**A comparison of net spin moment per atom and density across crystals that contain niobium**

Listed below are the net spin moment per atom and density of 11 crystals that contain niobium, each of them calculated at the PBEsol level with VASP 6.6.1.

| crystal | structure | net moment per atom (μB) | density (g/cm³) |
|---|---|---|---|
| NbFeO4 | Cmcm | 0.80 | 4.604 |
| NbCrSi4N6 | P-3m1 | 0.27 | 5.275 |
| TaNbV2O8 | P-4m2 | 0.32 | 5.803 |
| GdNbSe4 | C2/c | 1.17 | 6.490 |
| Nb3CrSe6 | P6_322 | 0.30 | 6.967 |
| Sc2TiNbAg4 | Pmm2 | 0.17 | 7.748 |
| Nb4VN5 | I4/m | 0.12 | 8.053 |
| Nb3Co3Si2Ge | P-6 | 0.10 | 8.089 |
| HfTiNbVN4 | P2/m | 0.05 | 8.826 |
| Nb2MnFe | P4/mmm | 0.18 | 8.891 |
| NbCo2Ni | P4/mmm | 0.18 | 9.613 |

The largest net spin moment per atom in the table is found for GdNbSe4, namely 1.17 μB, and the smallest for HfTiNbVN4, namely 0.05 μB. In most cases, a crystal whose net spin moment per atom is larger than that of another has the lower density of the two, though some pairs depart from this pattern. An exception can be seen in NbCo2Ni compared with Nb3Co3Si2Ge, since NbCo2Ni has a larger net spin moment per atom (0.18 μB as opposed to 0.10 μB) but a higher density (9.613 g/cm³ as opposed to 8.089 g/cm³).